# Comparing crystals that contain phosphorus by formation energy, effective hole mass, effective electron mass and mean nearest-neighbour distance

This page gives calculated formation energy, effective hole mass, effective electron mass and mean nearest-neighbour distance for 11 crystals that contain phosphorus. The calculations were done in GPAW 26.7.0 at the PBE level.

```
crystal,formation energy (eV/atom),hole mass (mₑ),electron mass (mₑ),mean nearest-neighbour distance (Å)
AlGa3SbP3 (R3m),-0.3370,0.16,0.10,2.4448
AlGaInP3 (P3m1),-0.4089,0.23,0.11,2.4180
CaMg2BiP (P3m1),-0.7087,0.20,0.12,2.7788
MgSnP2 (I-42d),-0.3440,0.25,0.13,2.5453
Al4SbAsP2 (P-42m),-0.4316,0.25,0.20,2.4585
BP (zinc blende),-0.4267,0.28,0.31,1.9706
YAl3PN3 (Cm),-1.1134,0.42,0.34,1.9916
GaAlP2 (P3m1),-0.5175,0.31,0.35,2.3901
Al6AsP5 (P3m1),-0.6024,0.39,0.35,2.3969
Al2InP3 (P3m1),-0.4836,0.30,0.36,2.4083
ZrCoP (half-Heusler),-0.9967,1.23,2.54,2.4678
```

The highest formation energy in the table belongs to AlGa3SbP3 (-0.3370 eV/atom), the lowest formation energy to YAl3PN3 (-1.1134 eV/atom). There is a rough trend that the effective hole mass is smaller where the formation energy is higher. The trend breaks for BP and CaMg2BiP. BP has a formation energy of -0.4267 eV/atom and CaMg2BiP one of -0.7087 eV/atom, yet the effective hole mass is 0.28 mₑ for BP and 0.20 mₑ for CaMg2BiP, so larger for BP. Not every crystal in this list is necessarily one that can be made, since calculations of this kind don't show that, and some exist only on paper.